**Point defects in crystals that contain tin: density of states near the Fermi level and distance to the site's neighbours**

Here you find 19 point defects in crystals that contain tin with their density of states near the Fermi level and distance to the site's neighbours, all calculated with PBEsol using Quantum ESPRESSO 7.5.

```
crystal      crystal structure                                              defect  DOS within 0.4 eV of the Fermi level (states/eV per atom)  mean distance to neighbours (Å)
Si3Ge2Sn2C3               P3m1                           P-doped, cell of 30 atoms                                                      0.125                            2.228
Si4GeSnC4                  R3m                                               25% B                                                      0.133                            2.015
SnGeSiC                   P3m1                          As-doped, cell of 36 atoms                                                      0.142                            2.174
KInSn             half-Heusler                          Pb-doped, cell of 24 atoms                                                      0.161                            3.218
CuSnPF                  P4/mmm                                              25% Ag                                                      0.164                            2.367
MgSnAs2                    R3m                                              25% In                                                      0.167                            2.642
Si5GeSn2                   R3m                                              20% Ga                                                      0.171                            2.625
Ge5Sn3                  Pmc2_1                                              10% As                                                      0.185                            2.581
SiGeSn2                    R3m                                            14.3% Sb                                                      0.248                            2.775
AuSn                 NiAs type                          Pt-doped, cell of 32 atoms                                                      0.338                            2.775
Sn                    P6_3/mmc                                            12.5% Sb                                                      0.343                            2.872
LiLaSnP2                  Pmmm                                              25% Hf                                                      0.350                            2.829
InCdAu2Sn                P-6m2                                            16.7% Ag                                                      0.357                            2.909
Au3Sn2Sb4                P-3m1                                              25% Ga                                                      0.380                            2.808
HgPtSn            half-Heusler                          Ga-doped, cell of 24 atoms                                                      0.388                            2.820
MoSnS4                       –                                       25% Ta, sheet                                                      0.397                            2.464
NaSn5                  P-42_1m                                              10% Cd                                                      0.462                            2.901
LaSn3               Cu3Au type                          As-doped, cell of 32 atoms                                                      0.565                            3.304
Zr4Ge3Sn                  P3m1  16.7% Sb, +2.4% biaxial strain in the (0001) plane                                                      0.800                            2.918
```

Of all entries, As-doped LaSn3 has the largest distance to the site's neighbours, at 3.304 Å, and Si4GeSnC4 with 25% B the smallest, at 2.015 Å. As a rule, where the distance to the site's neighbours is larger, the density of states near the Fermi level is higher too. Compare Pb-doped KInSn with MoSnS4 with 25% Ta: with distance to the site's neighbours values of 3.218 Å and 2.464 Å, the distance to the site's neighbours of Pb-doped KInSn is larger. Its density of states near the Fermi level, however, is lower, at 0.161 states/eV per atom against 0.397 states/eV per atom.